### On the volume per atom, formation energy and density of crystals that contain cobalt

PBE calculations in Quantum ESPRESSO give the volume per atom, formation energy and density shown below for 16 crystals that contain cobalt. Only the mean atomic mass is not a calculated quantity, as it is set by the formula.

| crystal | volume per atom (Å³) | formation energy (eV/atom) | density (g/cm³) | mean atomic mass (u) |
|---|---|---|---|---|
| CoTe (NiAs type) | 17.767 | 0.0269 | 8.7 | 93 |
| LaCo2Ge2 (I4/mmm) | 17.252 | -0.5568 | 7.7 | 80 |
| HfCo (CsCl type) | 15.771 | -0.3637 | 12.5 | 119 |
| Hf2CoPt3Si4 (P-4m2) | 15.416 | -0.7221 | 12.0 | 111 |
| ZrCo2Si6 (I4/mmm) | 14.855 | -0.4087 | 4.7 | 42 |
| CoAg (WC type) | 14.608 | 0.4585 | 9.5 | 83 |
| CoAsP (P2_1) | 14.447 | -0.3919 | 6.3 | 55 |
| AlCoNi (half-Heusler) | 13.802 | 0.0953 | 5.8 | 48 |
| CoRh2Ir (Pmm2) | 13.639 | 0.0208 | 13.9 | 114 |
| CaMnCo10 (P6/mmm) | 13.278 | 0.1850 | 7.1 | 57 |
| CoNi2Si6 (P-3m1) | 13.103 | -0.4135 | 4.9 | 38 |
| Co3NiSi8 (Cmmm) | 12.890 | -0.4600 | 4.9 | 38 |
| FeCoNiPd (Pmm2) | 12.344 | -0.0372 | 9.4 | 70 |
| ZrHfCo6B (P4mm) | 12.076 | -0.3155 | 9.7 | 70 |
| Fe2Co (Fmmm) | 11.536 | -0.0273 | 8.2 | 57 |
| Fe2Co3Ni3 (R-3m) | 11.262 | 0.0601 | 8.6 | 58 |

A higher mean atomic mass mostly goes with a higher density. An exception: CoTe has the higher mean atomic mass (93 u against 70 u for ZrHfCo6B) but a lower density (8.7 g/cm³ against 9.7 g/cm³). CoTe has the heavier atoms, yet it is less dense than ZrHfCo6B. This is because each atom takes up more room (17.767 Å³ against 12.076 Å³). With 13.9 g/cm³, CoRh2Ir tops the table in density. At the bottom is ZrCo2Si6, with 4.7 g/cm³.

With PBE, volumes usually come out slightly larger than measured and densities slightly too low.